For 12 crystals of space group Pmm2 that contain iodine I computed band gap and lattice parameter a at the PBE+D3(BJ) level in VASP. The table gives the values. The band gaps here are from PBE+D3(BJ), which usually gives smaller values than measurement.

```
crystal      band gap (eV)  a (Å)
MgZnI2Br2             2.34   4.07
ZrMoPI                0.00   3.39
CdGeI2O2              0.00   3.65
CdHg3I2Br6            1.22   4.25
MgPbI2O2              0.00   3.72
MgSnI2O2              0.00   3.71
CdHg3I8               1.22   4.41
MgGeI2O2              0.00   3.51
MgSiI2O2              0.00   3.46
Cd2Hg2I5Cl3           1.20   4.31
CdHg3I3Br5            1.18   4.31
LiAuICl               1.30   4.31
```

The largest value of lattice parameter a in this set, 4.41 Å, is that of CdHg3I8. The smallest, 3.39 Å, is that of ZrMoPI. In most cases I see a larger band gap go along with a larger lattice parameter a. An exception is Cd2Hg2I5Cl3: its lattice parameter a (4.31 Å) is larger than that of MgZnI2Br2 (4.07 Å), yet its band gap (1.20 eV) is smaller than that of MgZnI2Br2 (2.34 eV). I separated the 4 crystals that contain mercury from the rest. Their mean lattice parameter a is 4.32 Å, that of the rest 3.73 Å. For the series MgSiI2O2 3.46 Å, MgGeI2O2 3.51 Å, MgSnI2O2 3.71 Å, MgPbI2O2 3.72 Å, in which one element moves down its group, I find that the lattice parameter a increases steadily.